**Crystals of two elements: formation energy, density and volume per atom**

We calculated the formation energy, density and volume per atom of 11 crystals of two elements. The method was PET-OMat-S, and the program was UPET. Unlike the other columns, the mean atomic mass is not computed. It is fixed by the composition.

| crystal | structure | formation energy (eV/atom) | density (g/cm³) | mean atomic mass (u) | volume per atom (Å³) |
|---|---|---|---|---|---|
| W3Mo4 | R3m | 0.3884 | 13.514 | 133.6 | 16.419 |
| Ag3Au | Cmmm | -0.0432 | 12.123 | 130.1 | 17.826 |
| PdSe | NiAs type | -0.2642 | 8.213 | 92.7 | 18.741 |
| CrMo2 | I4/mmm | 0.0718 | 9.348 | 81.3 | 14.441 |
| SiSn | R3m | 0.2151 | 4.380 | 73.4 | 27.827 |
| GaCu7 | Fm-3m | -0.0538 | 8.769 | 64.3 | 12.180 |
| SiGe | NiAs type | 0.3899 | 4.540 | 50.4 | 18.421 |
| NiS | P4_2/mmc | -0.3515 | 4.758 | 45.4 | 15.837 |
| VSi | Amm2 | -0.3447 | 4.981 | 39.5 | 13.173 |
| Al7Ag | R-3m | -0.0118 | 3.718 | 37.1 | 16.565 |
| Si5Ge | P3m1 | 0.0102 | 2.823 | 35.5 | 20.889 |

- The density generally increases with the mean atomic mass. This holds for most, though not necessarily all, of the crystals.
- Compare SiSn with VSi. The mean atomic mass is 73.4 u for SiSn and 39.5 u for VSi. The density, however, is 4.380 g/cm³ for SiSn and 4.981 g/cm³ for VSi, so that of SiSn is lower.
- SiSn is less dense than VSi, although its atoms are heavier. The reason is the space each atom occupies. The volume per atom is 27.827 Å³ for SiSn and 13.173 Å³ for VSi. Since density is mean atomic mass over volume per atom, the larger volume of SiSn outweighs its heavier atoms.
- The density of W3Mo4 is the highest in this set, at 13.514 g/cm³. At the other end, Si5Ge has a density of 2.823 g/cm³.
- Averaged over the 4 crystals that contain silicon, the density is 4.181 g/cm³. Averaged over the rest, it is 8.635 g/cm³.